### Formation energy, effective electron mass and band gap of crystals that contain lithium

Listed here are 7 crystals that contain lithium together with their formation energy, effective electron mass and band gap. The calculations used HSE06 as implemented in the unnamed code.

| crystal | structure | formation energy (eV/atom) | electron mass (mₑ) | band gap (eV) |
|---|---|---|---|---|
| Li6Si2SnF18 | P3 | -3.13 | 1.40 | 8.667 |
| LiScRhSb | F-43m | -1.07 | 0.41 | 1.180 |
| LiLuRhSb | F-43m | -1.02 | 0.29 | 0.913 |
| Li2SiF6 | P321 | -3.28 | 0.65 | 10.869 |
| LiYRhSb | F-43m | -1.05 | 0.33 | 1.032 |
| Li2SnF6 | P321 | -2.84 | 0.75 | 8.007 |
| Li6SiSn2F18 | P3 | -2.98 | 0.92 | 8.210 |

Of all entries, LiLuRhSb has the highest formation energy (-1.02 eV/atom) and Li2SiF6 the lowest (-3.28 eV/atom). Here the order by formation energy is the exact reverse of the order by band gap. The 4 crystals that contain fluorine have a mean formation energy of -3.06 eV/atom, the others one of -1.05 eV/atom.